### Crystals of space group R-3m that contain phosphorus: band gaps

Calculated band gaps for 6 crystals of space group R-3m that contain phosphorus are given in the table. The calculations used HSE06 as implemented in the unnamed code. The geometries used here come from an earlier relaxation with PBEsol. The mean atomic mass requires no calculation beyond the formula itself.

```
crystal	mean atomic mass (u)	band gap (eV)
Hg6As3P	145.93	0.0
Pb6As3P	149.89	0.0
K4PI	52.38	0.5
Mg6As3P	40.16	1.3
GaP	50.35	1.5
Ca6As3P	49.62	1.5
```

On the whole, the mean atomic mass runs against the band gap: where the band gap is larger, the mean atomic mass is usually lower. One departure from the trend: GaP has a larger band gap than Mg6As3P (1.5 eV versus 1.3 eV), while its mean atomic mass is higher (50.35 u versus 40.16 u).